# Crystals that contain palladium: density and mean nearest-neighbour distance

The table below lists the density and mean nearest-neighbour distance of 8 crystals that contain palladium. All values were calculated with MACE-MPA-0 in MACE 0.3.16.

```
crystal           density (g/cm³)  mean nearest-neighbour distance (Å)
YAlPd (P-62m)                6.01                                2.804
LaGa2Pd (Cmmm)               7.36                                2.740
Pd2Te3 (R-3)                 7.95                                2.730
CoPdSiGe (P2_1)              8.16                                2.335
BePd (CsCl type)             8.46                                2.451
LaNi4Pd (Cmmm)               8.64                                2.536
Pd2PtIrGe4 (Pm)             11.27                                2.501
PdIr3Si4 (Pm)               11.29                                2.418
```

The density and the mean nearest-neighbour distance tend to move in opposite directions here: a higher density usually comes with a smaller mean nearest-neighbour distance. The trend does not hold for Pd2PtIrGe4 and CoPdSiGe. The density is 11.27 g/cm³ for Pd2PtIrGe4 and 8.16 g/cm³ for CoPdSiGe, while the mean nearest-neighbour distance is 2.501 Å and 2.335 Å respectively, so the mean nearest-neighbour distance of Pd2PtIrGe4 is larger.